**Calculated band gap and electron affinity of films with (001) faces**

These are my SCAN results from VASP for 17 films with (001) faces, listing the band gap and electron affinity of each. All geometries had been relaxed with PBE before I ran these calculations.

```
crystal	crystal structure	film	band gap (eV)	electron affinity (eV)
TlI(001)	rock salt	3.6 Å	3.02	2.6
Si5Se2O8(001)	–	9 Å, Se at the surface	2.79	4.0
SiO2(001)	–	9 Å, O at the surface	3.99	4.5
Si(001)	diamond	9.6 Å, H-capped	1.59	3.8
TiO2(001)	Pbcn	4.9 Å	2.87	4.5
GeO2(001)	P4_2/mnm	7.3 Å	0.83	6.7
ZnAs(001)	Pbca	11.5 Å	0.80	4.1
KSbSe2(001)	P2/c	18.8 Å	1.22	3.9
Si2Ge3O10(001)	–	7 Å, Si at the surface	0.98	7.0
CaWO4(001)	I4_1/a	8.6 Å	4.33	3.7
SiGe(001)	Pmma	22.4 Å, H-capped	0.91	3.8
Ti2Ge3O10(001)	–	7 Å, Ti at the surface	1.95	3.8
Si5S2O8(001)	–	9 Å, S at the surface	3.26	4.1
SnTe(001)	rock salt	16.0 Å	0.33	3.9
PbSe(001)	rock salt	9.3 Å	0.98	3.8
TaNO(001)	P2_1/c	10.3 Å	2.12	5.1
Ga2Ge2O7(001)	C2/c	4.6 Å	3.13	4.1
```

The band gap ranges from 0.33 eV for SnTe(001) up to 4.33 eV for CaWO4(001). The band gap tells you little about the electron affinity in this table. I don't see a consistent pattern. Taking only the 10 crystals that contain oxygen, the average band gap is 2.62 eV. The remaining crystals average 1.26 eV.